Crystals that contain lead: band gaps

For 9 crystals that contain lead, the band gaps were calculated with r2SCAN in GPAW 26.7.0. The values are given below. The mean atomic mass requires no calculation beyond the formula.

<table>
<tr><th>crystal</th><th>band gap (eV)</th><th>mean atomic mass (u)</th></tr>
<tr><td>HfSi2PbO8 (P3)</td><td>2.38</td><td>47.5</td></tr>
<tr><td>PbCl2 (rutile)</td><td>3.41</td><td>92.7</td></tr>
<tr><td>Ge2SnPb (Cm)</td><td>0.00</td><td>117.8</td></tr>
<tr><td>Hg2Pb3Te5 (C2/m)</td><td>0.00</td><td>166.1</td></tr>
<tr><td>K2PbF6 (Fm-3m)</td><td>4.37</td><td>44.4</td></tr>
<tr><td>ZnPb3Se2S2 (Cm)</td><td>1.22</td><td>113.6</td></tr>
<tr><td>Ge2SnPb (Pmn2_1)</td><td>0.00</td><td>117.8</td></tr>
<tr><td>Sn2Pb4Te4SeS (Cm)</td><td>0.64</td><td>140.6</td></tr>
<tr><td>PbO2 (P4_2/mnm)</td><td>0.00</td><td>79.7</td></tr>
</table>

Averaged over the 3 crystals that contain tin, the band gap is 0.21 eV. Over the remaining crystals it is 1.90 eV. A tendency is seen for the mean atomic mass to be lower in crystals whose band gap is larger. An exception is Sn2Pb4Te4SeS: its band gap is larger than that of PbO2 (0.64 eV against 0.00 eV), yet its mean atomic mass is higher (140.6 u against 79.7 u).